Work function and density of states near the Fermi level across films with (101) faces

The table lists work function and density of states near the Fermi level for 9 films with (101) faces, calculated at the LDA level with SIESTA. The underlying crystal structures were obtained by relaxation with PBEsol.

```
crystal,crystal structure,film,work function (eV),DOS within 0.2 eV of the Fermi level (states/eV per atom)
Zr2Si(101),I4/mcm,6.2 Å,3.109,1.034
Ta2Si(101),–,"10 Å, Si at the surface",4.022,0.823
BaCr2As2(101),I4/mmm,11.5 Å,4.076,0.751
Ta10Si3Pb2(101),–,"10 Å, Pb at the surface",4.100,0.750
W2B(101),I4/mcm,7.2 Å,4.336,0.565
NiRuSi3Ge(101),–,"13 Å, Ge at the surface",4.615,0.307
Co2B(101),I4/mcm,4.8 Å,4.893,1.285
WSi2(101),I4/mmm,8.9 Å,5.091,0.440
PdPt(101),P4/mmm,11.2 Å,5.788,1.954
```

No clear trend links the work function to the density of states near the Fermi level for these crystals. Crystals that contain silicon (5 in total) average 0.671 states/eV per atom in density of states near the Fermi level, the others 1.139 states/eV per atom.